### Films with (11-20) faces: density of states near the Fermi level and work function

The density of states near the Fermi level and work function of 16 films with (11-20) faces are given below. Each value is a calculated result. The calculations used PW91 in VASP. A separate relaxation with PBEsol gave the crystal structures.

```
crystal         crystal structure                    film  DOS within 0.2 eV of the Fermi level (states/eV per atom)  work function (eV)
CaSi2(11-20)                 R-3m                   7.7 Å                                                       0.31                3.54
ZrNbN2(11-20)               P-6m2                   9.1 Å                                                       0.55                3.81
NbN(11-20)                WC type                  13.2 Å                                                       0.39                4.12
AlAg(11-20)                  R-3m                  10.2 Å                                                       0.40                4.30
TaGe2Sb(11-20)                R3m                   5.5 Å                                                       0.60                4.38
RhRu(11-20)                  R-3m                   8.0 Å                                                       1.45                4.41
AuSn(11-20)             NiAs type                   8.7 Å                                                       0.43                4.42
TaPbSe2(11-20)              P-6m2                   5.1 Å                                                       0.56                4.46
TaN(11-20)                WC type                  10.2 Å                                                       0.42                4.47
GaCu2Bi(11-20)              P-6m2                   8.1 Å                                                       0.53                4.48
CoCu2(11-20)            CdI2 type                   6.2 Å                                                       0.88                4.49
MoP(11-20)                WC type                   9.6 Å                                                       0.89                4.58
WP(11-20)                 WC type                   6.4 Å                                                       0.59                4.64
TiW2(11-20)             CdI2 type                  11.1 Å                                                       1.05                4.64
Ta2NbB6(11-20)                  –  9 Å, Nb at the surface                                                       0.30                4.66
TaB2(11-20)                     –  9 Å, Ta at the surface                                                       0.28                4.77
```

The largest work function belongs to TaB2(11-20), with 4.77 eV. The smallest belongs to CaSi2(11-20), with 3.54 eV. The work function and the density of states near the Fermi level seem unrelated in this set. TaGe2Sb(11-20) and RhRu(11-20) have nearly the same work function, 4.38 eV and 4.41 eV. Their density of states near the Fermi level differs clearly, 0.60 states/eV per atom against 1.45 states/eV per atom.